For each of 10 point defects in crystals that contain gallium, the workflow calculated the outward shift of the neighbours and maximum shift of a host atom with PBE, using GPAW. The results are collected in the following table.

```
crystal      crystal structure                                                                 defect  mean outward shift of neighbours (Å)  max. shift of a host atom (Å)
CaGa2                 P6_3/mmc                                           Ca vacancy, cell of 23 atoms                                 -0.08                          0.154
Ga2SeS                       –                                    Se vacancy, sheet, cell of 35 atoms                                 -0.28                          0.344
Al3Ga4As7                   Cm                             Al vacancy (site 1 of 3), cell of 41 atoms                                 -0.22                          0.284
AlGa2SbAs2                P3m1                     Al-on-As antisite (next to 4 Ga), cell of 24 atoms                                  0.01                          0.058
GaCuSe2                  I-42d                                           Cu vacancy, cell of 31 atoms                                 -0.10                          0.111
AlGaInAs3                   Cm                                    In-on-Ga antisite, cell of 36 atoms                                  0.12                          0.133
LiGaSe2                    R3m                                           Ga vacancy, cell of 27 atoms                                 -0.31                          1.386
TaNbGa6                   C2/m             Ga vacancy (next to 8 Ga, 2 Nb and 2 Ta), cell of 23 atoms                                 -0.06                          0.128
AlGa3In2Sb6               P3m1                             In vacancy (site 1 of 2), cell of 35 atoms                                 -0.48                          0.545
Ga2BiAs                   C222  Bi vacancy, −1.5% biaxial strain in the (110) plane, cell of 31 atoms                                 -0.53                          0.760
```

Among all entries, the In-on-Ga antisite in AlGaInAs3 shows the largest outward shift of the neighbours and the Bi vacancy in Ga2BiAs the smallest outward shift of the neighbours, with values of 0.12 Å and -0.53 Å respectively. For most pairs of crystals in the table, the one whose outward shift of the neighbours is larger has the smaller maximum shift of a host atom. A counterexample appears with the In-on-Ga antisite in AlGaInAs3 and the Cu vacancy in GaCuSe2: with 0.12 Å against -0.10 Å, the In-on-Ga antisite in AlGaInAs3 has the larger outward shift of the neighbours, and still its maximum shift of a host atom is larger, at 0.133 Å compared with 0.111 Å.